**Films that contain zinc: electron affinity, ionisation energy, minimum direct gap and mean nearest-neighbour distance**

The table lists electron affinity, ionisation energy, minimum direct gap and mean nearest-neighbour distance for 10 films that contain zinc. All values were calculated with LDA in VASP.

```
crystal          crystal structure                    film  electron affinity (eV)  ionisation energy (eV)  minimum direct gap (eV)  mean nearest-neighbour distance (Å)
MgZnO2(11-20)                 R-3m                   8.9 Å                    3.89                   5.080                     1.20                                2.018
HgZnTe2(11-20)                 R3m                   8.8 Å                    4.14                   5.220                     1.08                                2.620
Zn4CdSe5(100)                I-4m2                   8.0 Å                    4.16                   5.765                     1.61                                2.397
MgZn2S3(010)                     –  12 Å, S at the surface                    3.60                   6.146                     2.54                                2.287
CaZn2Sb2(11-20)              P-3m1                   4.4 Å                    3.56                   4.776                     1.52                                2.695
ZnCdSb3I(010)                   Cc                  15.0 Å                    4.58                   4.964                     0.38                                2.695
MgZn4S5(11-20)                 R3m                   7.6 Å                    3.68                   6.226                     2.55                                2.260
Zn5TeSe4(11-20)                R3m                   8.0 Å                    3.91                   5.677                     1.76                                2.392
Zn2CdTe3(11-20)               P3m1                   8.7 Å                    3.73                   5.376                     1.64                                2.598
ZnSnO3(001)                   C2/m                  17.4 Å                    6.56                   7.995                     1.47                                1.933
```

Where the mean nearest-neighbour distance is larger, the ionisation energy is usually lower. Against this trend, the ionisation energy of Zn4CdSe5(100) (5.765 eV) is higher than that of MgZnO2(11-20) (5.080 eV), even though the mean nearest-neighbour distance of Zn4CdSe5(100) (2.397 Å) is larger than that of MgZnO2(11-20) (2.018 Å). The highest ionisation energy is found for ZnSnO3(001) (7.995 eV), the lowest for CaZn2Sb2(11-20) (4.776 eV).